**Product of resistivity and mean free path, Drude plasma energy and density of states near the Fermi level for a set of crystals of the CsCl type**

For this report I calculated the product of resistivity and mean free path, Drude plasma energy and density of states near the Fermi level of 10 crystals of the CsCl type, using PW91 in FLEUR MaX-R8.1, and the results are gathered in the table below. All structures had first been relaxed with PBEsol, and these relaxed structures were then used for the calculations. The mean atomic mass is fixed by the formula, so it is not one of the calculated results.

```json
[
  {"crystal": "WMo", "mean atomic mass (u)": 139.9, "resistivity × mean free path (×10⁻¹⁶ Ω m²)": 6.84, "Drude plasma energy (eV)": 7.7, "DOS within 0.2 eV of the Fermi level (states/eV per atom)": 0.5},
  {"crystal": "TiMo", "mean atomic mass (u)": 71.9, "resistivity × mean free path (×10⁻¹⁶ Ω m²)": 3.65, "Drude plasma energy (eV)": 8.7, "DOS within 0.2 eV of the Fermi level (states/eV per atom)": 1.7},
  {"crystal": "AlCo", "mean atomic mass (u)": 43.0, "resistivity × mean free path (×10⁻¹⁶ Ω m²)": 17.21, "Drude plasma energy (eV)": 4.0, "DOS within 0.2 eV of the Fermi level (states/eV per atom)": 0.4},
  {"crystal": "AlRu", "mean atomic mass (u)": 64.0, "resistivity × mean free path (×10⁻¹⁶ Ω m²)": 5.59, "Drude plasma energy (eV)": 7.8, "DOS within 0.2 eV of the Fermi level (states/eV per atom)": 0.8},
  {"crystal": "TiRu", "mean atomic mass (u)": 74.5, "resistivity × mean free path (×10⁻¹⁶ Ω m²)": 14.24, "Drude plasma energy (eV)": 5.0, "DOS within 0.2 eV of the Fermi level (states/eV per atom)": 0.3},
  {"crystal": "TiOs", "mean atomic mass (u)": 119.0, "resistivity × mean free path (×10⁻¹⁶ Ω m²)": 17.89, "Drude plasma energy (eV)": 4.7, "DOS within 0.2 eV of the Fermi level (states/eV per atom)": 0.2},
  {"crystal": "AlNi", "mean atomic mass (u)": 42.8, "resistivity × mean free path (×10⁻¹⁶ Ω m²)": 7.18, "Drude plasma energy (eV)": 7.3, "DOS within 0.2 eV of the Fermi level (states/eV per atom)": 0.4},
  {"crystal": "YZn", "mean atomic mass (u)": 77.1, "resistivity × mean free path (×10⁻¹⁶ Ω m²)": 10.22, "Drude plasma energy (eV)": 4.1, "DOS within 0.2 eV of the Fermi level (states/eV per atom)": 1.1},
  {"crystal": "ReW", "mean atomic mass (u)": 185.0, "resistivity × mean free path (×10⁻¹⁶ Ω m²)": 4.81, "Drude plasma energy (eV)": 8.8, "DOS within 0.2 eV of the Fermi level (states/eV per atom)": 0.9},
  {"crystal": "YAu", "mean atomic mass (u)": 142.9, "resistivity × mean free path (×10⁻¹⁶ Ω m²)": 11.95, "Drude plasma energy (eV)": 5.4, "DOS within 0.2 eV of the Fermi level (states/eV per atom)": 0.6}
]
```

On the whole, crystals with a higher Drude plasma energy have a smaller product of resistivity and mean free path, although the pattern is not perfect. One exception concerns TiRu and YZn. The Drude plasma energy is higher for TiRu (5.0 eV) than for YZn (4.1 eV), while the product of resistivity and mean free path of TiRu, at 14.24 ×10⁻¹⁶ Ω m², is larger than that of YZn, at 10.22 ×10⁻¹⁶ Ω m². Of the crystals in the table, ReW has the highest Drude plasma energy (8.8 eV) and AlCo has the lowest Drude plasma energy (4.0 eV).